### Crystals of space group R3m: computed density of states near the Fermi level and Fermi velocity

We calculated the density of states near the Fermi level and Fermi velocity of 7 crystals of space group R3m. The method was rev-vdW-DF2, and the program was VASP. The results are in the table. A prior relaxation with PBE+D3(BJ) supplied the crystal structures. No calculation was needed for the mean atomic mass. The formula fixed it.

```
crystal,DOS within 0.2 eV of the Fermi level (states/eV per atom),mean Fermi velocity (×10⁵ m/s),mean atomic mass (u)
NbSeS,0.893,2.31,68.0
TaS2,0.545,2.76,81.7
NaGaTeSe,0.835,3.59,74.8
AlAuPBr,0.281,4.32,83.7
AlAuPCl,0.255,4.48,72.6
GaAgTeSe,0.680,4.65,96.0
AlAuPI,0.349,4.92,95.5
```

The Fermi velocity was highest for AlAuPI (4.92 ×10⁵ m/s) and lowest for NbSeS (2.31 ×10⁵ m/s). A higher Fermi velocity generally went with a higher mean atomic mass. This was a tendency, not a strict rule. Compare AlAuPCl with TaS2. The Fermi velocity of AlAuPCl was 4.48 ×10⁵ m/s, that of TaS2 was 2.76 ×10⁵ m/s. The mean atomic mass came to 72.6 u and 81.7 u. So the mean atomic mass of AlAuPCl was lower, against the tendency. Down one group, the Fermi velocity showed no steady trend: AlAuPCl 4.48 ×10⁵ m/s, AlAuPBr 4.32 ×10⁵ m/s, AlAuPI 4.92 ×10⁵ m/s.